### Summary of computed minimum direct gap, electron affinity and ionisation energy for films that contain arsenic

The following table contains the calculated minimum direct gap, electron affinity and ionisation energy for 17 films that contain arsenic. All values were obtained with PBE in Quantum ESPRESSO 7.5.

| crystal | crystal structure | film | minimum direct gap (eV) | electron affinity (eV) | ionisation energy (eV) |
|---|---|---|---|---|---|
| Al3GaAs3P(010) | Cm | 4.0 Å | 2.05 | 3.7 | 5.6 |
| Al3Ga2AsP4(11-20) | R3m | 7.9 Å | 1.56 | 4.2 | 5.5 |
| Al2Ga3As4P(11-20) | R3m | 4.0 Å | 1.89 | 3.7 | 5.5 |
| Al3As2P(110) | – | 12 Å, P at the surface | 1.54 | 4.3 | 5.4 |
| AlIn4As3P2(11-20) | R3m | 4.2 Å | 1.81 | 3.6 | 5.3 |
| B3AsP2(110) | – | 10 Å, As at the surface | 1.69 | 4.7 | 5.2 |
| Ga6AsP5(100) | C2 | 17.6 Å | 1.07 | 4.1 | 5.2 |
| Al3Ga2As5(100) | – | 8 Å, As at the surface | 1.17 | 4.0 | 5.2 |
| In3As2P(110) | – | 13 Å, P at the surface | 0.48 | 4.5 | 5.0 |
| GaIn4As3P2(100) | Imm2 | 6.4 Å | 0.82 | 4.5 | 5.0 |
| In4SbAsP2(010) | Cm | 10.9 Å | 0.72 | 4.2 | 4.9 |
| B2AsN(010) | Cm | 7.0 Å | 0.52 | 4.3 | 4.9 |
| InAs(110) | zinc blende | 13.1 Å | 0.48 | 4.4 | 4.8 |
| In2AsN(10-10) | – | 8 Å, N at the surface | 0.48 | 4.6 | 4.8 |
| Ga3Sb2As(110) | – | 13 Å, As at the surface | 0.42 | 4.2 | 4.6 |
| Al2GaSbAs2(010) | – | 12 Å, Sb at the surface | 0.92 | 4.0 | 4.6 |
| LiCdAs(110) | half-Heusler | 11.2 Å | 0.36 | 3.8 | 4.2 |

The minimum direct gap ranged from 0.36 eV for LiCdAs(110) to 2.05 eV for Al3GaAs3P(010). On the whole, the ionisation energy and the minimum direct gap rose together: crystals whose ionisation energy was higher mostly also had a larger minimum direct gap. For In3As2P(110) and Al2GaSbAs2(010), the relation was reversed: In3As2P(110) had the higher ionisation energy (5.0 eV, compared with 4.6 eV), yet its minimum direct gap (0.48 eV) was smaller than that of Al2GaSbAs2(010) (0.92 eV). For the 7 crystals that contain aluminium, the minimum direct gap averaged 1.56 eV. The other crystals averaged 0.70 eV.